Results for crystals of space group Pmm2 that contain selenium: band gaps

Calculated band gaps are given for 10 crystals of space group Pmm2 that contain selenium. The calculations used PBE and were run in FLEUR. The column of mean atomic mass is included for reference and is determined by composition alone.

| crystal | band gap (eV) | mean atomic mass (u) |
|---|---|---|
| TiCdSeC | 0.00 | 62.81 |
| Cd2Hg2SeS3 | 0.00 | 100.14 |
| SnPbSeS | 0.00 | 109.24 |
| ZnGeSeS | 0.00 | 62.26 |
| Ti2ZnCdSe2C2 | 0.00 | 56.94 |
| Zn2Cd2TeSe3 | 0.39 | 90.01 |
| CdPbTeSe | 0.49 | 131.55 |
| ZnCd3Se4 | 0.58 | 89.81 |
| ZnCdSeS | 0.88 | 72.21 |
| Zn2Be2TeSe3 | 1.51 | 64.16 |

The mean band gap is 0.80 eV over the 3 crystals that contain tellurium and 0.21 eV over all other entries. Sorting the crystals by mean atomic mass gives no systematic ordering of the band gap.